We ran HSE06 calculations in VASP 6.6.1 on 10 crystals that contain boron and collected their band gaps in the table below. The atomic positions and cell shapes used here were obtained earlier with r2SCAN. No calculation is needed for the mean atomic mass: it follows from the chemical formula.

```
crystal           band gap (eV)  mean atomic mass (u)
SrB6 (Pm-3m)              0.409                  21.8
WB2 (P6/mmm)              0.000                  68.5
GaBAsP (R3m)              0.703                  46.6
Ga2B2Sb3As (Pm)           0.000                  75.2
BaRh2B2 (I4/mmm)          0.000                  73.0
ScInB2S6 (R-3)            2.200                  37.4
B4Sb3P (P-43m)            1.371                  54.9
TaB2 (P6/mmm)             0.000                  67.5
AlB5N6 (R3)               6.572                  13.8
Ni5Pd3B4 (Cm)             0.000                  54.7
```

There is a rough trend in the table: a larger band gap mostly comes with a lower mean atomic mass. Take B4Sb3P (band gap 1.371 eV, mean atomic mass 54.9 u) and SrB6 (band gap 0.409 eV, mean atomic mass 21.8 u). The first has the larger band gap, but its mean atomic mass is higher, which goes against the trend.